The data set contains 8 niobium-doped crystals. For each, the distance to the site's neighbours and change in volume per atom were calculated with PET-OMat-S, using UPET.

```json
[
  {"crystal": "WGe2", "crystal structure": "I4/mmm", "defect": "Nb-doped, cell of 27 atoms", "mean distance to neighbours (Å)": 2.75, "change in volume (%)": 0.8},
  {"crystal": "TiSiC2", "crystal structure": "R3m", "defect": "Nb-doped, cell of 28 atoms", "mean distance to neighbours (Å)": 2.05, "change in volume (%)": 0.6},
  {"crystal": "TaSiC2", "crystal structure": "P3m1", "defect": "Nb-doped, +1.5% biaxial strain in the (0001) plane, cell of 32 atoms", "mean distance to neighbours (Å)": 2.11, "change in volume (%)": 0.1},
  {"crystal": "HfAu2", "crystal structure": "I4/mmm", "defect": "Nb-doped, cell of 27 atoms", "mean distance to neighbours (Å)": 2.93, "change in volume (%)": -0.6},
  {"crystal": "Zr3SiO8", "crystal structure": "Cmmm", "defect": "Nb-doped, cell of 24 atoms", "mean distance to neighbours (Å)": 2.09, "change in volume (%)": -0.6},
  {"crystal": "ZrSiO4", "crystal structure": "I4_1/a", "defect": "Nb-doped, cell of 24 atoms", "mean distance to neighbours (Å)": 2.20, "change in volume (%)": -0.9},
  {"crystal": "ZrNi5", "crystal structure": "F-43m", "defect": "Nb-doped, cell of 24 atoms", "mean distance to neighbours (Å)": 2.76, "change in volume (%)": -1.0},
  {"crystal": "Zr3HfO8", "crystal structure": "Amm2", "defect": "Nb-doped, cell of 24 atoms", "mean distance to neighbours (Å)": 2.01, "change in volume (%)": -1.3}
]
```

Within the present data, the distance to the site's neighbours gives little indication of the change in volume per atom.